**Minimum optical phonon frequency and minimum direct gap of crystals that contain magnesium**

Listed here are 12 crystals that contain magnesium together with their minimum optical phonon frequency and minimum direct gap. The calculations used r2SCAN+D4 as implemented in the unnamed code. The mean atomic mass follows directly from each formula and is not a result of the calculations.

| crystal | structure | min. optical phonon at Γ (cm⁻¹) | mean atomic mass (u) | minimum direct gap (eV) |
|---|---|---|---|---|
| LiMg2InS4 | I-42m | 107 | 37.3 | 3.318 |
| RbMgF3 | cubic perovskite | 156 | 33.4 | 8.525 |
| MgO | wurtzite | 199 | 20.2 | 4.249 |
| MgBe2N2 | P-3m1 | 334 | 14.1 | 5.946 |
| MgSiO3 | Cmcm | 212 | 20.1 | 6.123 |
| Mg3Zn2CdSe6 | P31m | 50 | 65.8 | 2.172 |
| Mg2SiO4 | spinel | 209 | 20.1 | 6.044 |
| MgSe | R3m | 37 | 51.6 | 3.385 |
| MgSe | P6_3mc | 20 | 51.6 | 3.382 |
| MgZnCd2S4 | Pm | 42 | 55.3 | 2.253 |
| SrMg2O3 | Immm | 115 | 30.7 | 4.129 |
| MgGaInO4 | Imma | 98 | 39.0 | 2.977 |

Crystals with a higher mean atomic mass mostly have a lower minimum optical phonon frequency. Compare Mg3Zn2CdSe6 with MgSe (P6_3mc). Mg3Zn2CdSe6 has the higher mean atomic mass, 65.8 u against 51.6 u, and still its minimum optical phonon frequency of 50 cm⁻¹ is higher than the 20 cm⁻¹ of MgSe (P6_3mc). The minimum optical phonon frequency is highest for MgBe2N2 and lowest for MgSe (P6_3mc), at 334 cm⁻¹ and 20 cm⁻¹ respectively.